# Net spin moment per atom and density of states near the Fermi level for a set of films with (001) faces

The net spin moment per atom and density of states near the Fermi level of 6 films with (001) faces are listed below. They were computed with VASP, using r2SCAN+rVV10. The crystal structures had been relaxed with PBE before these calculations.

```
crystal      crystal structure    film  net moment per atom (μB)  DOS within 0.2 eV of the Fermi level (states/eV per atom)
Fe(001)                    bcc   9.9 Å                      2.77                                                       0.65
Fe4Co(001)              I4/mmm  21.4 Å                      2.56                                                       0.61
CrTe(001)            rock salt  11.4 Å                      2.00                                                       0.47
Fe3Ni2(001)               C2/m  16.5 Å                      1.98                                                       0.80
FeGe(001)                P2_13   9.3 Å                      1.09                                                       0.64
TiVSi4(001)               P2/c   6.1 Å                      0.20                                                       0.50
```

The density of states near the Fermi level ranges from 0.47 states/eV per atom for CrTe(001) to 0.80 states/eV per atom for Fe3Ni2(001). For these crystals, the net spin moment per atom and the density of states near the Fermi level appear unrelated.